# Crystals that contain tin: calculated maximum zone-centre phonon frequency without LO shift and basal-plane product of resistivity and mean free path

Listed below are 9 crystals that contain tin together with their maximum zone-centre phonon frequency without LO shift and basal-plane product of resistivity and mean free path, as calculated with PBE in VASP.

| crystal | max. phonon at Γ, no LO shift (cm⁻¹) | basal-plane product of resistivity and mean free path (×10⁻¹⁶ Ω m²) |
|---|---|---|
| CuAuSnSb (P3m1) | 185.80 | 9.9 |
| Cu2SnBi (P-6m2) | 196.49 | 9.0 |
| Cu2PdSn (P-6m2) | 260.48 | 8.6 |
| NiCuSn (I4/mmm) | 219.21 | 8.7 |
| SnAs (rock salt) | 81.80 | 9.8 |
| Cu2AgSn (P-6m2) | 246.13 | 8.2 |
| SnP (I4mm) | 229.78 | 9.0 |
| CoNiSn2 (P4/mmm) | 166.26 | 12.4 |
| AgSn3 (P-6m2) | 116.77 | 8.9 |

In this set, no crystal exceeds CoNiSn2 in basal-plane product of resistivity and mean free path (12.4 ×10⁻¹⁶ Ω m²), and none falls below Cu2AgSn (8.2 ×10⁻¹⁶ Ω m²). As a rule, crystals with a larger basal-plane product of resistivity and mean free path tend to have a lower maximum zone-centre phonon frequency without LO shift, though the tendency is not strict. A counterexample is provided by CuAuSnSb and AgSn3. With a basal-plane product of resistivity and mean free path of 9.9 ×10⁻¹⁶ Ω m², CuAuSnSb lies above AgSn3 at 8.9 ×10⁻¹⁶ Ω m², but its maximum zone-centre phonon frequency without LO shift, at 185.80 cm⁻¹, is higher than the 116.77 cm⁻¹ found for AgSn3. If we separate out the 5 crystals that contain copper, their mean basal-plane product of resistivity and mean free path comes to 8.9 ×10⁻¹⁶ Ω m², while the rest average 10.0 ×10⁻¹⁶ Ω m².